The entries of the following table give the band gap and mean nearest-neighbour distance of 6 crystals that contain potassium, as computed with r2SCAN in GPAW.

```
crystal    structure  band gap (eV)  mean nearest-neighbour distance (Å)
KMgSb         P4/nmm            1.8                                3.154
KLi2Sb       Heusler            1.9                                3.115
K2PbPBr         Cmmm            0.0                                2.983
K2CuSbBr6      Fm-3m            0.5                                2.877
KAg2PS4        I-42m            1.5                                2.337
K2MnF4        I4/mmm            3.0                                2.225
```

Within this set, the mean nearest-neighbour distance of a crystal gives little indication of its band gap. Of the crystals listed, K2MnF4 has the largest band gap (3.0 eV), while the smallest band gap belongs to K2PbPBr (0.0 eV).